The table below lists the ionisation energy and minimum direct gap of 10 films that contain germanium, all calculated with PBEsol in VASP.

```
crystal         crystal structure                    film  ionisation energy (eV)  minimum direct gap (eV)
Al2SiGeO7(010)                 Cm                  11.8 Å                   7.135                      3.0
Zr3Ge2O10(001)                  –  8 Å, Ge at the surface                   7.031                      2.6
BeGeAs2(11-20)               P3m1                   3.8 Å                   5.596                      1.5
Si2GeSn(11-20)               P3m1         4.0 Å, H-capped                   5.417                      2.7
Si2Ge(11-20)                 P3m1         3.9 Å, H-capped                   5.012                      2.1
SiGeSn(100)                  Ima2         4.1 Å, H-capped                   4.901                      1.8
Ge2TeSe(11-20)                R3m                   8.2 Å                   4.714                      0.7
Ge3Sn(010)                 P2_1/m         8.2 Å, H-capped                   4.655                      1.1
GeSnTeSe(010)                  Cm                   6.3 Å                   4.638                      0.7
SiGe(0001)               P6_3/mmc        12.8 Å, H-capped                   4.510                      0.9
```

Looking down the ionisation energy column, the values run from 4.510 eV for SiGe(0001) up to 7.135 eV for Al2SiGeO7(010). Crystals with a larger minimum direct gap tend, on the whole, to have a higher ionisation energy as well. Compare Si2Ge(11-20) with BeGeAs2(11-20): Si2Ge(11-20) has the larger minimum direct gap, 2.1 eV as against 1.5 eV, and yet its ionisation energy (5.012 eV) is lower than that of BeGeAs2(11-20) (5.596 eV).